**Computed effective hole mass, maximum zone-centre phonon frequency without LO shift, minimum optical phonon frequency and refractive index across crystals that contain magnesium**

Calculated with PBE in VASP 6.6.1, the effective hole mass, maximum zone-centre phonon frequency without LO shift, minimum optical phonon frequency and refractive index of 7 crystals that contain magnesium are collected in the table below.

| crystal | hole mass (mₑ) | max. phonon at Γ, no LO shift (cm⁻¹) | min. optical phonon at Γ (cm⁻¹) | long-wavelength refractive index |
|---|---|---|---|---|
| Mg3PbF8 (Pm-3m) | 2.0 | 461.8 | -198 | 1.581 |
| Mg4PI5 (P-62m) | 1.0 | 374.3 | -130 | 2.126 |
| Mg2ZnCdS4 (P4mm) | 0.5 | 301.3 | -66 | 2.700 |
| SrMgF4 (P4/mmm) | 2.1 | 411.9 | -54 | 1.489 |
| Mg3Zn2CdS6 (P3m1) | 0.6 | 393.5 | 31 | 2.223 |
| MgV2O6 (C2/m) | 3.2 | 990.8 | 78 | 2.011 |
| MgAlInO4 (R3m) | 2.6 | 685.9 | 118 | 1.908 |

In most pairs, the crystal with the higher maximum zone-centre phonon frequency without LO shift also has the larger effective hole mass. Compare Mg3PbF8 with SrMgF4: the maximum zone-centre phonon frequency without LO shift is 461.8 cm⁻¹ against 411.9 cm⁻¹, while the effective hole mass is 2.0 mₑ against 2.1 mₑ, so Mg3PbF8 has the smaller effective hole mass despite the higher maximum zone-centre phonon frequency without LO shift.

Any negative phonon frequency listed here is an imaginary frequency, so the structure is not stable in this form.